What follows is a table of degree of spin polarisation near the Fermi level and formation energy for 13 crystals that contain ruthenium, computed with PBE in VASP 6.6.1. The column for mean atomic mass doesn't depend on the calculations at all, only on the formula.

| crystal | degree of spin polarisation (%) | mean atomic mass (u) | formation energy (eV/atom) |
|---|---|---|---|
| TaCoPtRu (P4mm) | 2.6 | 134.0 | -0.157 |
| MnNi3Pt3Ru (P4mm) | 13.5 | 114.7 | -0.051 |
| Ta3Ru3N4 (P4mm) | 6.7 | 90.2 | -0.492 |
| CoRu2 (CdI2 type) | 4.6 | 87.0 | 0.180 |
| NiCu3Ru2 (P-3m1) | 1.5 | 75.2 | 0.162 |
| Hf2RuSiN4 (Pmmm) | 11.5 | 67.8 | -0.779 |
| VRuSi (P-62m) | 21.8 | 60.0 | -0.475 |
| PtRuO4 (Cmmm) | 26.7 | 60.0 | -0.776 |
| MnRuP2 (Pmc2_1) | 23.5 | 54.5 | -0.601 |
| SrRuSO2 (P4/mmm) | 16.6 | 50.5 | -1.290 |
| Cr6CoRuN2 (P4/mmm) | 6.8 | 50.0 | -0.144 |
| Co3RuSi4 (R3) | 49.1 | 48.8 | -0.583 |
| Ti2AlRuO6 (R3) | 94.1 | 32.0 | -2.426 |

Crystals with a higher mean atomic mass mostly have a lower degree of spin polarisation near the Fermi level, though not in every case. An exception shows up with VRuSi, whose mean atomic mass of 60.0 u is higher than that of Cr6CoRuN2 (50.0 u). Its degree of spin polarisation near the Fermi level, 21.8 %, is nonetheless higher than the 6.8 % of Cr6CoRuN2. MnNi3Pt3Ru and NiCu3Ru2 break the pattern as well. The mean atomic mass of MnNi3Pt3Ru is higher, at 114.7 u compared with 75.2 u, but its degree of spin polarisation near the Fermi level (13.5 %) is higher than that of NiCu3Ru2 (1.5 %). Averaged over the 3 crystals that contain oxygen, the degree of spin polarisation near the Fermi level is 45.8 %, compared with 14.2 % for the rest.